VASP was used with r2SCAN+rVV10 to calculate the ionisation energy, energy above the bulk and layer spacing of 7 sheets that contain hydrogen. The table gives the results.

| crystal | form | ionisation energy (eV) | energy above the bulk (J/m²) | layer spacing (Å) |
|---|---|---|---|---|
| SnPHO3 | 2 layers | 6.186 | 0.37 | 6.0830 |
| SiH | 4 layers | 5.296 | 0.18 | 4.9835 |
| GeH | 2 layers | 5.014 | 0.18 | 5.0163 |
| MgH2O2 | 2 layers | 4.678 | 0.61 | 4.6048 |
| CdH2O2 | 2 layers | 4.551 | 0.62 | 4.5834 |
| NiH2O2 | 4 layers | 2.833 | 0.72 | 4.4671 |
| FeH2O2 | 3 layers | 1.236 | 0.72 | 4.4725 |

For SnPHO3, the layer spacing is 6.0830 Å. No other crystal here reaches that. At the other end stands NiH2O2, with 4.4671 Å. The layer spacing tends to follow the ionisation energy. It is mostly larger where the ionisation energy is higher. SiH is an exception. Its ionisation energy is higher than that of GeH, 5.296 eV against 5.014 eV. Yet its layer spacing is smaller, 4.9835 Å against 5.0163 Å.